Calculations with r2SCAN, carried out in VASP, yielded the net spin moment per atom and band gap on the k-point mesh of the 13 crystals that contain oxygen shown in the table. Before the present calculations, all structures had been relaxed using PBE+U. A gap below 0.1 eV counts as zero.

```
crystal                net moment per atom (μB)  gap on the k-point mesh (eV)
NbMn3Cu2O8 (P6_3mc)                        0.86                          0.00
Ba2SrMn2O6 (I4/mmm)                        0.73                          0.00
Cs2Mn2In2O7 (P-31m)                        0.61                          0.00
Cr3CdO7 (R-3)                              0.55                          0.00
CaV2Si2O8 (P-3c1)                          0.31                          1.65
CdFe5O8 (I-4m2)                            0.30                          0.00
Mn8CoNiO10 (P1)                            0.25                          0.00
Ga4Ni2O9 (Pbam)                            0.25                          0.00
GaCd2NiO5 (Ima2)                           0.11                          0.00
K2Co6O7 (Pnnm)                             0.00                          1.06
Cs2Fe2As2O9 (P-1)                          0.00                          2.51
SrScFeO4 (P2_12_12_1)                      0.00                          2.24
CdCo2GeO5 (P4/nmm)                         0.00                          1.10
```

In most cases, the band gap on the k-point mesh is smaller where the net spin moment per atom is larger. One departure is seen for CaV2Si2O8, whose net spin moment per atom of 0.31 μB is larger than the 0.11 μB of GaCd2NiO5, while its band gap on the k-point mesh of 1.65 eV is larger than the 0.00 eV of GaCd2NiO5. A mean net spin moment per atom of 0.61 μB is found for the 4 crystals that contain manganese. The others average 0.17 μB.